I ran LDA calculations in FLEUR MaX-R8.1 for 13 crystals that contain nickel. The table gives the resulting density of states near the Fermi level and maximum atomic spin moment for each of them. For the structures themselves I relied on a prior relaxation with r2SCAN.

```
crystal	structure	DOS within 0.2 eV of the Fermi level (states/eV per atom)	max. spin moment of an atom (μB)
FeNiPt2	P4/mmm	1.041	3.027
FeCoNiPt	P4mm	1.085	2.790
FeNiPt2	P3m1	1.006	2.734
Fe2NiPt	Pmmm	0.734	2.645
Fe7Ni2	P-31m	1.343	2.413
CoNiPt2	P3m1	1.231	1.912
Co2NiPt	Pmmm	1.182	1.711
Co7Ni2	P-31m	1.094	1.670
CoNiMo2	P3m1	1.066	0.696
LaNi5	P6/mmm	1.206	0.227
Al5CoNi3Cu	P4mm	0.461	0.104
NiBiO3	R3m	0.478	0.000
Ni2Rh7	P-31m	1.732	0.000
```

Among these crystals, knowing the maximum atomic spin moment tells me little about the density of states near the Fermi level. If I take only the 5 crystals that contain iron, the mean maximum atomic spin moment is 2.722 μB. Without them it is 0.790 μB.